This entry collects Fermi velocity and density of states near the Fermi level of 6 crystals that contain chromium. We calculated everything with AM05, using VASP 6.6.1. All geometries had been relaxed with PBE before this step. Mean atomic mass comes straight from the formula, not from the calculations.

```
crystal  structure  mean atomic mass (u)  mean Fermi velocity (×10⁵ m/s)  DOS within 0.2 eV of the Fermi level (states/eV per atom)
CrSb     NiAs type                 86.88                           4.575                                                      0.579
CrWN2         I4mm                 65.96                           3.538                                                      0.587
MnCrSb2      P-3m1                 87.61                           4.191                                                      0.618
MnCrP2       P-3m1                 42.22                           2.773                                                      0.635
CrMoN2        R-3m                 43.99                           3.495                                                      0.665
MnCrAs2      P-3m1                 64.19                           3.399                                                      0.677
```

On the whole, crystals with a higher Fermi velocity have a lower density of states near the Fermi level, though not every pair follows this. Not every pair follows it. For MnCrSb2 the Fermi velocity is 4.191 ×10⁵ m/s and for CrWN2 it is 3.538 ×10⁵ m/s, but the density of states near the Fermi level of MnCrSb2 (0.618 states/eV per atom) is higher than that of CrWN2 (0.587 states/eV per atom). Down the group the density of states near the Fermi level goes back and forth, as MnCrP2 0.635 states/eV per atom, MnCrAs2 0.677 states/eV per atom, MnCrSb2 0.618 states/eV per atom shows.